Calculations with PBE0@PBE in GPAW gave minimum direct gaps for 7 crystals of space group P3m1. The table collects the results. These calculations start from structures relaxed with r2SCAN. Mean atomic masses come from the chemical formula alone.

```
crystal   mean atomic mass (u)  minimum direct gap (eV)
SiC                         20                     4.81
GeC                         42                     4.96
SnC                         65                     2.17
Zn2CdSe3                    80                     2.41
ZnHgS2                      83                     1.91
ZnTe                        96                     2.78
Zn3HgTe4                   113                     1.84
```

The table shows a tendency. As the mean atomic mass grows, the minimum direct gap mostly falls. The tendency fails for ZnTe and SnC. The mean atomic mass is 96 u for ZnTe and 65 u for SnC. The minimum direct gap is 2.78 eV for ZnTe and 2.17 eV for SnC, so that of ZnTe is larger. In the series SiC 4.81 eV, GeC 4.96 eV, SnC 2.17 eV, one element moves down a group. The minimum direct gap follows no steady direction.